Each of the 7 crystals that contain indium in this table has its formation energy, minimum direct gap and mean nearest-neighbour distance given, calculated with PBEsol in Quantum ESPRESSO.

```
crystal,structure,formation energy (eV/atom),minimum direct gap (eV),mean nearest-neighbour distance (Å)
GaInCu2Te4,I-4,-0.21,0.20,2.59
Al2GaIn2Sb5,C2,-0.10,0.44,2.69
InCuSi2O6,R3,-2.06,0.56,1.83
AlIn3Cu4O8,C2/m,-1.38,0.77,1.90
Sc2AlInN4,I4/mmm,-1.24,0.85,2.14
KInO2,R-3m,-1.37,0.90,2.26
LiInSe2,I-42d,-0.84,1.59,2.54
```

The mean nearest-neighbour distance ranges from 1.83 Å for InCuSi2O6 up to 2.69 Å for Al2GaIn2Sb5. Crystals with a larger mean nearest-neighbour distance mostly have a higher formation energy too. KInO2 and Sc2AlInN4 go against this. KInO2 has the larger mean nearest-neighbour distance, 2.26 Å to 2.14 Å, while its formation energy of -1.37 eV/atom is lower than the -1.24 eV/atom of Sc2AlInN4.